### Gap between filled and empty levels and maximum atomic spin moment across point defects in crystals that contain oxygen

This table lists the gap between filled and empty levels and maximum atomic spin moment of 12 point defects in crystals that contain oxygen. We calculate all values with LDA in GPAW. A prior relaxation with HSE06 provides the crystal structures for these calculations.

\begin{tabular}{lrrrr}
\hline
crystal & crystal structure & defect & gap between filled and empty levels (eV) & max. spin moment of an atom (μB) \\
\hline
BiFeO3 & R3c & In-doped, cell of 40 atoms & 0.67 & 3.6 \\
GeO2 & P3\_121 & 16.7\% Ni & 0.05 & 2.0 \\
Si2N2O & Cmc2\_1 & Mo-doped, cell of 60 atoms & 0.64 & 1.4 \\
YTaO4 & C2/c & Mo-doped, cell of 24 atoms & 0.07 & 0.7 \\
Si3Bi2O9 & P6\_3/m & Ti-doped, cell of 28 atoms & 0.28 & 0.7 \\
SnO2 & P4\_2/mnm & Ir-doped, cell of 24 atoms & 0.00 & 0.6 \\
HfSiO4 & I4\_1/amd & Ir-doped, cell of 48 atoms & 0.13 & 0.6 \\
LaTaO4 & Cmc2\_1 & Sn-doped, cell of 24 atoms & 0.23 & 0.4 \\
SiO2 & P3\_221 & Na-doped, cell of 27 atoms & 0.80 & 0.3 \\
KPH2O4 & Fdd2 & Ge-doped, cell of 32 atoms & 0.16 & 0.3 \\
LiH3C3N3ClO3 & R3m & H vacancy, cell of 27 atoms & 0.57 & 0.2 \\
Li3PO4 & Pmn2\_1 & Br-doped, cell of 32 atoms & 0.38 & 0.2 \\
\hline
\end{tabular}

Ir-doped SnO2 shows the smallest gap between filled and empty levels (0.00 eV), while Na-doped SiO2 shows the largest (0.80 eV). We see no clear link between the gap between filled and empty levels and the maximum atomic spin moment across this table.